## Calculated Fermi velocity, lattice parameter a and density for crystals of space group I4mm

Below are 13 crystals of space group I4mm with their Fermi velocity, lattice parameter a and density, all computed at the PBEsol level using SIESTA 5.4.2.

```
crystal  mean Fermi velocity (×10⁵ m/s)   a (Å)  density (g/cm³)
SnP                               13.54  3.8494            5.648
VAlMo                              2.75  3.1828            6.592
CrAlMo                             2.77  3.0678            7.000
MnAlMo                             3.37  2.9530            7.407
AlCuAg                            11.07  3.1241            7.725
AlCuRu                             2.92  2.9913            8.196
AlCoRu                             2.83  2.8596            8.303
AlRhRu                             2.55  2.8432            9.485
InCuAg                            12.06  3.2565            9.566
TiWGe                              3.39  3.3095           10.973
AlWMo                              3.51  3.2286           11.047
VWGe                               3.35  3.2228           11.817
TaWGe                              4.72  3.3441           15.073
```

Of all entries, SnP has the highest Fermi velocity, at 13.54 ×10⁵ m/s, and AlRhRu the lowest, at 2.55 ×10⁵ m/s. Crystals with a larger lattice parameter a tend to have a higher Fermi velocity as well. Despite a lattice parameter a of 3.1828 Å, larger than the 2.9530 Å of MnAlMo, VAlMo has a Fermi velocity of 2.75 ×10⁵ m/s, which is lower than the 3.37 ×10⁵ m/s of MnAlMo. Compare InCuAg and AlWMo. Their lattice parameters a are close, 3.2565 Å and 3.2286 Å, yet their Fermi velocities are 12.06 ×10⁵ m/s and 3.51 ×10⁵ m/s. Taken as a group, the 3 crystals that contain copper have a mean Fermi velocity of 8.68 ×10⁵ m/s, while the others have one of 4.28 ×10⁵ m/s.